# Crystals of two elements: volume per atom and density

What follows are the calculated volume per atom and density of 11 crystals of two elements. The method was PBE, and the program was CP2K 2026.2. The calculations did not produce the mean atomic mass. It follows from the formula of each crystal.

```
crystal    structure  mean atomic mass (u)  volume per atom (Å³)  density (g/cm³)
MoTe2       P6_3/mmc                   117                  27.9              7.0
MgAu       CsCl type                   111                  18.5              9.9
GeSe     zinc blende                    76                  32.0              3.9
CaSe     zinc blende                    60                  35.9              2.8
RuN      zinc blende                    58                  11.9              8.0
SnO2          rutile                    50                  12.8              6.5
CdF2            R-3m                    50                  13.8              6.0
CuO             C2/c                    40                  11.4              5.8
CuO              R3m                    40                  11.8              5.6
CuO         P4_2/mmc                    40                  11.4              5.8
MgO2            Pa-3                    19                  10.0              3.1
```

Crystals with a larger volume per atom tend to have a higher mean atomic mass as well. CaSe and MoTe2 break the pattern. The volume per atom of CaSe, 35.9 Å³, is larger than the 27.9 Å³ of MoTe2. Even so, its mean atomic mass is lower: 60 u against 117 u. On average, the volume per atom is 11.5 Å³ for the 5 crystals that contain oxygen. For the rest, it is 23.3 Å³.